### Computed density, Drude plasma energy and electron–phonon coupling constant of crystals that contain nickel

Using the unnamed code at the r2SCAN level, we obtain the density, Drude plasma energy and electron–phonon coupling constant of 12 crystals that contain nickel, listed in the table.

| crystal | structure | density (g/cm³) | Drude plasma energy (eV) | electron–phonon coupling λ |
|---|---|---|---|---|
| In4NiCu | P4/mmm | 8.02 | 7.530 | 0.27 |
| Al5Ni | C2/m | 3.69 | 7.528 | 0.35 |
| NiCu | P4/mmm | 9.34 | 6.069 | 0.14 |
| InNiAu2 | P4/mmm | 14.34 | 5.963 | 0.45 |
| In2Ni2Au | P3m1 | 10.72 | 5.710 | 0.30 |
| ZrNi2Si2 | I4/mmm | 6.48 | 5.355 | 0.30 |
| Ni2SiGe | Pmm2 | 7.45 | 5.343 | 0.23 |
| Al3NiCuRu | P4mm | 6.63 | 5.328 | 0.33 |
| Al2Ni | P2_1/m | 4.70 | 4.559 | 0.43 |
| NiIrGe | P4/nmm | 13.61 | 3.667 | 0.74 |
| TiAlNiCu | F-43m | 6.35 | 3.307 | 0.30 |
| NbNiGe | P6_3mc | 8.59 | 2.725 | 0.29 |

Comparing the Drude plasma energy with the electron–phonon coupling constant, we see no consistent pattern. The Drude plasma energy barely separates NiCu (6.069 eV) from InNiAu2 (5.963 eV), while the electron–phonon coupling constant does: 0.14 against 0.45.